# Crystals of two elements: minimum direct gaps

This table gives calculated minimum direct gaps for 13 crystals of two elements. The method is PBEsol, and the calculations were done in FLEUR. The crystal structures were relaxed beforehand with PBE. The mean atomic mass is taken from the formula of each crystal. It is not a result of the calculations.

```
crystal  structure  minimum direct gap (eV)  mean atomic mass (u)
SnS2         Fd-3m                    1.172                    61
CdF2      fluorite                    3.303                    50
La2O3       P6/mmm                    1.998                    65
BeS       wurtzite                    4.972                    21
Si3Ge       P2_1/m                    0.207                    39
TiO2      P4_2/nmc                    2.503                    27
FeS2          Pa-3                    0.395                    40
LiI       wurtzite                    4.216                    67
TlBr     rock salt                    2.163                   142
HfO2        rutile                    3.800                    70
LiF      rock salt                    8.691                    13
CuI       wurtzite                    1.019                    95
La2O3         Ia-3                    3.554                    65
```

The minimum direct gap ranges from 0.207 eV for Si3Ge to 8.691 eV for LiF. Sorted by minimum direct gap, the crystals show no orderly pattern in their mean atomic masses.